Films with (110) faces and their ionisation energy, electron affinity and band gap

In this section I turn to 8 films with (110) faces. Their ionisation energy, electron affinity and band gap, as listed below, come from calculations with HSE06@PBE that I carried out in GPAW. The crystal structures used here had previously been relaxed with LDA.

```
crystal       crystal structure    film  ionisation energy (eV)  electron affinity (eV)  band gap (eV)
ZrSnS4(110)                Imma   5.1 Å                     6.6                    4.66           1.91
AgInTe2(110)              I-42d   6.7 Å                     5.6                    4.33           1.29
GaSb(110)           zinc blende   8.6 Å                     4.8                    3.72           1.06
CdTe(110)           zinc blende  11.3 Å                     5.6                    3.50           2.10
SiO2(110)                rutile  14.7 Å                     9.2                    3.29           5.93
PbSe(110)             rock salt   4.4 Å                     5.1                    3.04           2.09
ZrO2(110)              I4_1/amd   5.6 Å                     7.9                    2.00           5.85
LiSi2N3(110)             Cmc2_1  13.7 Å                     6.4                    1.35           5.09
```

I find that band gap and electron affinity tend to move in opposite directions: where the band gap is larger, the electron affinity is usually smaller. A counterexample: ZrSnS4(110) (band gap 1.91 eV, electron affinity 4.66 eV) and GaSb(110) (band gap 1.06 eV, electron affinity 3.72 eV). The band gap of ZrSnS4(110) is larger, yet its electron affinity is larger.